## Table of calculated bulk modulus, Debye temperature, volume per atom and Poisson's ratio for crystals of space group Fdd2

The bulk modulus, Debye temperature, volume per atom and Poisson's ratio reported here for 10 crystals of space group Fdd2 are calculated values. They were obtained with MACE, using MACE-MPA-0.

```
crystal  bulk modulus (GPa)  elastic Debye temperature (K)  volume per atom (Å³)  Poisson's ratio
WMo3N4                  421                            682                 9.933           0.2818
TaNbN2                  344                            586                10.822           0.2806
VSiGe                   170                            593                13.526           0.2259
WSiGe                   259                            458                14.197           0.2940
PdPtSi4                 158                            368                16.208           0.3447
Au2Se3                   32                            130                25.907           0.3504
ZrP2S6                    8                            134                28.451           0.3037
HfP2S6                   10                            138                28.498           0.3002
NaBiTe2                  18                            142                34.328           0.2292
Sr3Sb4                   29                            167                35.090           0.2973
```

The Poisson's ratios and Debye temperatures in the table are broadly anticorrelated: crystals with a higher Poisson's ratio mostly show a lower Debye temperature. Counter to this tendency, the Debye temperature of WSiGe (458 K) is higher than that of NaBiTe2 (142 K), even though the Poisson's ratio of WSiGe is higher (0.2940 vs 0.2292). A further exception is found for PdPtSi4 and HfP2S6: PdPtSi4 has the higher Poisson's ratio of the two (0.3447 against 0.3002), yet its Debye temperature (368 K) is higher than that of HfP2S6 (138 K). Although the Poisson's ratios of VSiGe and NaBiTe2 are almost equal, at 0.2259 and 0.2292, their Debye temperatures are clearly different, at 593 K and 142 K.